We calculated the minimum direct gap, mean nearest-neighbour distance and density of 11 crystals that contain titanium with r2SCAN+rVV10, using the unnamed plane-wave code, and collected the results in this table. Unlike the other columns, the mean atomic mass is simply worked out from each formula.

| crystal | structure | minimum direct gap (eV) | mean nearest-neighbour distance (Å) | mean atomic mass (u) | density (g/cm³) |
|---|---|---|---|---|---|
| ZrTiCo2Bi2 | P-4m2 | 1.1 | 2.6210 | 112 | 10.02 |
| ZrTiPb2O6 | Pmm2 | 2.7 | 2.0332 | 65 | 7.92 |
| TiTl4SnF12 | P-3m1 | 4.1 | 2.1311 | 67 | 7.02 |
| TiFe2Si | Heusler | 0.8 | 2.4391 | 47 | 6.97 |
| KTi2BiO6 | I-42m | 2.5 | 2.0745 | 44 | 6.27 |
| BaTiO3 | cubic perovskite | 2.3 | 2.1562 | 47 | 6.13 |
| ZrTiZn2O6 | R3 | 3.6 | 1.9531 | 37 | 5.60 |
| Sr2TiO4 | I4/mmm | 2.6 | 2.1021 | 41 | 5.06 |
| CaTi2SnO6 | P4mm | 2.7 | 1.9576 | 35 | 4.72 |
| ZrTi3O8 | Cmmm | 2.5 | 1.9636 | 30 | 4.59 |
| Ca2ZrTiO6 | I4/m | 3.4 | 2.0587 | 32 | 4.34 |

The largest mean nearest-neighbour distance in the table belongs to ZrTiCo2Bi2, at 2.6210 Å, and the smallest mean nearest-neighbour distance belongs to ZrTiZn2O6, at 1.9531 Å. Crystals with a larger mean nearest-neighbour distance tend to have a higher mean atomic mass as well. Not every pair fits. The mean nearest-neighbour distance of Sr2TiO4 is larger than that of ZrTiPb2O6 (2.1021 Å against 2.0332 Å), and still the mean atomic mass of Sr2TiO4 is lower (41 u against 65 u). A further case is TiFe2Si compared with TiTl4SnF12. With 2.4391 Å against 2.1311 Å, the mean nearest-neighbour distance of TiFe2Si is larger, yet its mean atomic mass is lower: 47 u for TiFe2Si and 67 u for TiTl4SnF12. Compare ZrTiPb2O6 and Ca2ZrTiO6: almost the same mean nearest-neighbour distance, at 2.0332 Å and 2.0587 Å, but a mean atomic mass of 65 u against 32 u. Calculations like these don't show whether all of these crystals can actually be made, and some of them exist only on paper.